Computed mean nearest-neighbour distance, formation energy and net spin moment per atom for a set of crystals that contain oxygen

We calculated the mean nearest-neighbour distance, formation energy and net spin moment per atom of 11 crystals that contain oxygen with BLYP in SIESTA. The results are collected in the table below.

```
crystal            mean nearest-neighbour distance (Å)  formation energy (eV/atom)  net moment per atom (μB)
V3CrO6 (R3)                                      1.998                     -2.3902                      0.12
Ti2TaVO8 (Immm)                                  1.996                     -3.1308                      0.17
CaCoO2 (P4/mmm)                                  2.085                     -2.0886                      0.52
Mn2CdSnO6 (R3)                                   2.052                     -1.5606                      0.79
SrCoO2 (P4/mmm)                                  2.137                     -2.0358                      0.53
HfVO4 (Cmmm)                                     1.992                     -3.0422                      0.17
TaFePb2O6 (Fm-3m)                                2.198                     -1.9255                      0.50
NbVO4 (Cmmm)                                     2.022                     -2.6784                      0.32
TiVO4 (Cmmm)                                     1.954                     -2.8654                      0.17
TiHClO (Pmm2)                                    1.700                     -1.4044                      0.40
V2CuO6 (C2/m)                                    1.760                     -2.1127                      0.11
```

Crystals with a larger mean nearest-neighbour distance mostly have a larger net spin moment per atom as well. This is a tendency, not a strict rule. The tendency does not hold for V3CrO6 and TiHClO. For V3CrO6, the mean nearest-neighbour distance is 1.998 Å and the net spin moment per atom is 0.12 μB. For TiHClO, they are 1.700 Å and 0.40 μB. So V3CrO6 has the larger mean nearest-neighbour distance but the smaller net spin moment per atom. Whether each of these crystals can be made is not something this kind of calculation can tell. Some of them exist only on paper.